### Films with (0001) faces, electron affinity and surface energy

For each of 10 films with (0001) faces, the electron affinity and surface energy were calculated with PBE, using Quantum ESPRESSO 7.5, and are entered in the table.

| crystal | crystal structure | film | electron affinity (eV) | surface energy (J/m²) |
|---|---|---|---|---|
| Te(0001) | P3_121 | 5.9 Å | 5.1 | 0.169 |
| TiC(0001) | P6_3/mmc | 4.3 Å | 3.6 | 1.621 |
| ScInO3(0001) | R-3 | 14.5 Å | 3.3 | 1.062 |
| TiZnO3(0001) | R-3 | 14.1 Å | 3.2 | 0.484 |
| GaP(0001) | R-3m | 6.4 Å | 3.2 | 0.750 |
| LuF3(0001) | P-3c1 | 3.4 Å | 2.6 | 0.430 |
| LiTaO3(0001) | R-3 | 14.5 Å | 2.2 | 0.208 |
| Al2O3(0001) | R-3c | 13.1 Å | 1.8 | 1.518 |
| K2O(0001) | P-3 | 13.6 Å | 1.5 | -0.004 |
| Y2O3(0001) | R-3c | 7.5 Å | 1.4 | 1.333 |

Range of surface energy: from -0.004 J/m² for K2O(0001) up to 1.621 J/m² for TiC(0001). Sorting by surface energy does not put the electron affinity in any recognisable order.